Data memo: change in volume per atom and distance to the site's neighbours of point defects in crystals that contain molybdenum

Calculations with r2SCAN+D3(BJ) in the unnamed code gave the change in volume per atom and distance to the site's neighbours shown below for 12 point defects in crystals that contain molybdenum.

```json
[
  {"crystal": "MoS2", "crystal structure": "P6_3/mmc", "defect": "25% Hf", "change in volume (%)": 5.357, "mean distance to neighbours (Å)": 2.485},
  {"crystal": "GaMo2C", "crystal structure": "P6_3/mmc", "defect": "Sn-doped, cell of 32 atoms", "change in volume (%)": 1.588, "mean distance to neighbours (Å)": 2.937},
  {"crystal": "Mo3TeSeS4", "crystal structure": "Cm", "defect": "Br-doped, cell of 45 atoms", "change in volume (%)": 1.097, "mean distance to neighbours (Å)": 2.591},
  {"crystal": "MoN", "crystal structure": "WC type", "defect": "B-doped, cell of 36 atoms", "change in volume (%)": 0.409, "mean distance to neighbours (Å)": 2.191},
  {"crystal": "ZrMoN2", "crystal structure": "P-6m2", "defect": "O-doped, cell of 36 atoms", "change in volume (%)": 0.293, "mean distance to neighbours (Å)": 2.326},
  {"crystal": "NbMoS4", "crystal structure": "Cm", "defect": "16.7% Ta", "change in volume (%)": 0.070, "mean distance to neighbours (Å)": 2.443},
  {"crystal": "MoSe2", "crystal structure": "P6_3/mmc", "defect": "25% V", "change in volume (%)": -0.177, "mean distance to neighbours (Å)": 2.482},
  {"crystal": "Mo4Te3S5", "crystal structure": "P3m1", "defect": "P-doped, cell of 48 atoms", "change in volume (%)": -0.345, "mean distance to neighbours (Å)": 2.433},
  {"crystal": "W3MoS8", "crystal structure": "P-6m2", "defect": "P-doped, cell of 36 atoms", "change in volume (%)": -0.348, "mean distance to neighbours (Å)": 2.406},
  {"crystal": "TaMo3S8", "crystal structure": "P-6m2", "defect": "3.12% N", "change in volume (%)": -0.445, "mean distance to neighbours (Å)": 2.003},
  {"crystal": "NbMo3S8", "crystal structure": "P-6m2", "defect": "4.17% P", "change in volume (%)": -0.481, "mean distance to neighbours (Å)": 2.413},
  {"crystal": "W2Mo2TeS7", "crystal structure": "P3m1", "defect": "N-doped, cell of 36 atoms", "change in volume (%)": -1.052, "mean distance to neighbours (Å)": 2.007}
]
```

As a rule, the change in volume per atom is larger for the crystals whose distance to the site's neighbours is larger. Compare P-doped Mo4Te3S5 and B-doped MoN. The distance to the site's neighbours is 2.433 Å for P-doped Mo4Te3S5 and 2.191 Å for B-doped MoN, and the change in volume per atom is −0.345 % for P-doped Mo4Te3S5 and 0.409 % for B-doped MoN. The crystal with the larger distance to the site's neighbours thus has the smaller change in volume per atom, against the tendency. The distance to the site's neighbours of MoS2 with 25% Hf, 2.485 Å, is close to that of MoSe2 with 25% V, 2.482 Å. Their changes in volume per atom differ clearly: 5.357 % against −0.177 %.